### Table of calculated band gaps: crystals that contain potassium

The table lists the band gaps of 9 crystals that contain potassium, calculated with HSE06 in Quantum ESPRESSO 7.5. The crystal structures come from a prior relaxation with PBEsol. We take the mean atomic mass from the formula, not from the calculations.

| crystal | structure | mean atomic mass (u) | band gap (eV) |
|---|---|---|---|
| K4Br3Cl | Pm-3m | 54 | 5.72 |
| KLaO2 | R-3m | 53 | 5.22 |
| KLiTa2O6 | R3 | 50 | 4.37 |
| KCaZrTaO6 | F-43m | 45 | 4.27 |
| KCl | rock salt | 37 | 6.50 |
| K2S | antifluorite | 37 | 3.34 |
| KS | P6_3/mmc | 36 | 2.71 |
| KF | rock salt | 29 | 8.27 |
| K2SrC2O6 | R-3m | 26 | 5.71 |

Across these crystals, knowing the band gap tells little about the mean atomic mass. The band gap hardly separates K4Br3Cl (5.72 eV) from K2SrC2O6 (5.71 eV), while the mean atomic mass does: 54 u against 26 u.